Here are 10 crystals that contain gold. Their volume per atom and density were calculated with r2SCAN in VASP 6.6.1. The mean atomic mass column is taken from the formula, not calculated.

```json
[
  {"crystal": "CsAuBr3 (I4/mmm)", "mean atomic mass (u)": 113.9, "volume per atom (Å³)": 34.9, "density (g/cm³)": 5.4},
  {"crystal": "AuBi (zinc blende)", "mean atomic mass (u)": 203.0, "volume per atom (Å³)": 32.3, "density (g/cm³)": 10.4},
  {"crystal": "LaAuSb2 (P4/nmm)", "mean atomic mass (u)": 144.8, "volume per atom (Å³)": 26.5, "density (g/cm³)": 9.1},
  {"crystal": "AuSb2 (Pa-3)", "mean atomic mass (u)": 146.8, "volume per atom (Å³)": 25.4, "density (g/cm³)": 9.6},
  {"crystal": "YAu (Cmcm)", "mean atomic mass (u)": 142.9, "volume per atom (Å³)": 23.8, "density (g/cm³)": 10.0},
  {"crystal": "AuPd2Sn2 (P3m1)", "mean atomic mass (u)": 129.4, "volume per atom (Å³)": 19.6, "density (g/cm³)": 11.0},
  {"crystal": "Al3Au5 (R-3m)", "mean atomic mass (u)": 133.2, "volume per atom (Å³)": 16.7, "density (g/cm³)": 13.3},
  {"crystal": "CuAu3 (Cu3Au type)", "mean atomic mass (u)": 163.6, "volume per atom (Å³)": 16.1, "density (g/cm³)": 16.8},
  {"crystal": "AuPd2 (P1)", "mean atomic mass (u)": 136.6, "volume per atom (Å³)": 15.7, "density (g/cm³)": 14.4},
  {"crystal": "AuPd2 (P-3m1)", "mean atomic mass (u)": 136.6, "volume per atom (Å³)": 15.7, "density (g/cm³)": 14.4}
]
```

Mean volume per atom: 17.0 Å³ for the 3 crystals that contain palladium, 25.1 Å³ for the others. Where the density is higher, the volume per atom is mostly smaller. An exception: AuBi has a higher density than AuSb2 (10.4 g/cm³, 9.6 g/cm³), and still its volume per atom is larger (32.3 Å³, 25.4 Å³). Heavier atoms explain it: 203.0 u on average for AuBi against 146.8 u for AuSb2. As density is mean atomic mass divided by volume per atom, this outweighs the larger volume per atom of AuBi.